The values of outward shift of the neighbours and defect formation energy in the table come from PET-MAD-S 1.6 calculations in UPET on 9 point defects in crystals that contain copper.

| crystal | crystal structure | defect | mean outward shift of neighbours (Å) | defect formation energy (eV) |
|---|---|---|---|---|
| Cu2SnBi | P-6m2 | Bi-on-Cu antisite, cell of 32 atoms | 0.24 | 1.628 |
| Cu2ZnSnSe4 | I-4 | Cu-on-Sn antisite, cell of 32 atoms | −0.17 | 1.220 |
| Cu3Au | Cu3Au type | Au-on-Cu antisite, cell of 32 atoms | 0.06 | 0.280 |
| Al4NiCu3 | Pmmm | Cu vacancy (14-fold site), cell of 31 atoms | −0.03 | 0.185 |
| Sc3AlCu2 | P4/mmm | Al-on-Sc antisite (8-fold site), cell of 24 atoms | −0.16 | 0.155 |
| AlGaCu2Se4 | I-4 | Cu vacancy (site 2 of 2), cell of 39 atoms | −0.09 | 0.125 |
| CuPd3 | I4/mmm | Pd-on-Cu antisite, cell of 32 atoms | 0.03 | 0.011 |
| MgCuPI | Pmm2 | P-on-Cu antisite, cell of 32 atoms | 0.03 | −0.165 |
| CuI | zinc blende | Cu vacancy, cell of 31 atoms | −0.04 | −0.601 |

- Of all entries, the Bi-on-Cu antisite in Cu2SnBi has the largest outward shift of the neighbours, at 0.24 Å, and the Cu-on-Sn antisite in Cu2ZnSnSe4 has the smallest, at −0.17 Å.
- Across the table, the outward shift of the neighbours gives no clear guide to the defect formation energy.
- Averaged over the 3 crystals that contain aluminium, the outward shift of the neighbours comes to −0.09 Å, against 0.02 Å for the rest.

The defects are neutral, and their energies refer to atoms exchanged with the pure elements.